Films that contain nitrogen: minimum direct gap, surface energy, mean nearest-neighbour distance and electron affinity

Here are 9 films that contain nitrogen with their minimum direct gap, surface energy, mean nearest-neighbour distance and electron affinity. These values come from PBE calculations run in the unnamed plane-wave code.

```
crystal	crystal structure	film	minimum direct gap (eV)	surface energy (J/m²)	mean nearest-neighbour distance (Å)	electron affinity (eV)
GaInAsN(11-20)	R3m	7.6 Å	0.621	0.525	2.104	4.53
InBPN(11-20)	P3m1	5.1 Å	0.602	0.673	1.746	4.57
Y2ScInN4(100)	I-4m2	7.2 Å	1.063	0.916	2.302	2.62
Sc3GaN4(100)	I4/mmm	4.5 Å	1.326	0.932	2.118	2.44
Sc3Al2N5(010)	Immm	8.9 Å	0.856	1.009	2.118	3.01
InN(10-10)	wurtzite	9.3 Å	0.360	1.173	2.117	4.77
LaY4N5(11-20)	R-3m	7.0 Å	0.962	1.659	2.237	1.79
Y2Sc3AlN6(010)	C2/m	14.6 Å	0.521	2.156	2.167	2.36
Sc2InN3(10-10)	P-3m1	5.6 Å	0.537	2.521	2.037	3.47
```

There is a general tendency for the electron affinity to be smaller when the mean nearest-neighbour distance is larger, but it is a tendency, not a strict rule. For Y2ScInN4(100) and Y2Sc3AlN6(010), the mean nearest-neighbour distance is 2.302 Å and 2.167 Å, and the electron affinity is 2.62 eV and 2.36 eV. Here the crystal with the larger mean nearest-neighbour distance has the larger electron affinity, against the tendency.